Calculated formation energy, density and volume per atom of crystals that contain lanthanum

For 9 crystals that contain lanthanum we compute the formation energy, density and volume per atom with PET-OMAD-S in UPET. The table gives the values. Unlike the other columns, the mean atomic mass results from the formula alone.

```
crystal     structure  formation energy (eV/atom)  density (g/cm³)  mean atomic mass (u)  volume per atom (Å³)
La2ZnGaAg4       R-3m                      -0.173             8.07                105.55                 21.72
La4AsP3         Pm-3m                      -1.400             5.46                 90.44                 27.52
LiLa3Ag4        Im-3m                      -0.243             7.10                106.89                 24.99
La2Hg3Pt3        Amm2                      -0.686            13.78                183.10                 22.07
LaAg        CsCl type                      -0.339             7.67                123.39                 26.70
La3CI5            P-1                      -1.340             5.42                118.14                 36.21
K3LaY2Te6        C2/m                      -1.374             4.69                 99.97                 35.38
La4Sb3As        Pm-3m                      -1.115             6.25                124.48                 33.05
LaSb2            Cmce                      -0.829             7.18                127.48                 29.49
```

La2ZnGaAg4 has the highest formation energy in the table (-0.173 eV/atom), and La4AsP3 has the lowest formation energy (-1.400 eV/atom). Sorting by density, we find that the formation energy mostly rises along with it. A comparison of La2Hg3Pt3 and LiLa3Ag4 runs against this tendency. La2Hg3Pt3 has the higher density of the two (13.78 g/cm³ against 7.10 g/cm³), while its formation energy (-0.686 eV/atom) is lower than that of LiLa3Ag4 (-0.243 eV/atom). Close values of the density (7.10 g/cm³ for LiLa3Ag4, 7.18 g/cm³ for LaSb2) do not bring close values of the formation energy, which are -0.243 eV/atom and -0.829 eV/atom.